# Calculated effective electron mass, effective hole mass and minimum direct gap of crystals of three elements

For 8 crystals of three elements, we worked out the effective electron mass, effective hole mass and minimum direct gap. The method was r2SCAN, and the program was VASP 6.6.1. The table shows the values. The structures used here come from an earlier relaxation with LDA. The mean atomic mass follows from the formula alone. It is not a result of the calculations.

| crystal | electron mass (mₑ) | hole mass (mₑ) | minimum direct gap (eV) | mean atomic mass (u) |
|---|---|---|---|---|
| WAs2O7 (P2_1/c) | 1.163 | 1.92 | 3.102 | 44.6 |
| ScTaO4 (I-4m2) | 0.508 | 1.73 | 3.530 | 48.3 |
| BiSeCl (Pnma) | 0.326 | 0.90 | 2.056 | 107.8 |
| SrSnS2 (P2_1/c) | 0.315 | 0.24 | 1.526 | 67.6 |
| BiSeBr (Pnma) | 0.303 | 0.61 | 1.963 | 122.6 |
| Sc2SeO2 (I-4m2) | 0.266 | 1.35 | 1.294 | 40.2 |
| In3As2P (Imm2) | 0.043 | 0.10 | 0.629 | 87.5 |
| GaIn2Sb3 (Imm2) | 0.021 | 0.05 | 0.302 | 110.8 |

- Of all the crystals, ScTaO4 has the largest minimum direct gap (3.530 eV). GaIn2Sb3 has the smallest minimum direct gap (0.302 eV).
- Crystals with a larger effective electron mass mostly have a larger minimum direct gap as well. This is a trend, not a strict rule.
- WAs2O7 does not fit the trend when compared with ScTaO4. It has the larger effective electron mass of the two (1.163 mₑ and 0.508 mₑ). However, its minimum direct gap is smaller (3.102 eV and 3.530 eV).
- 3 crystals in the table contain oxygen. Their mean minimum direct gap is 2.642 eV. The other crystals have a mean minimum direct gap of 1.295 eV.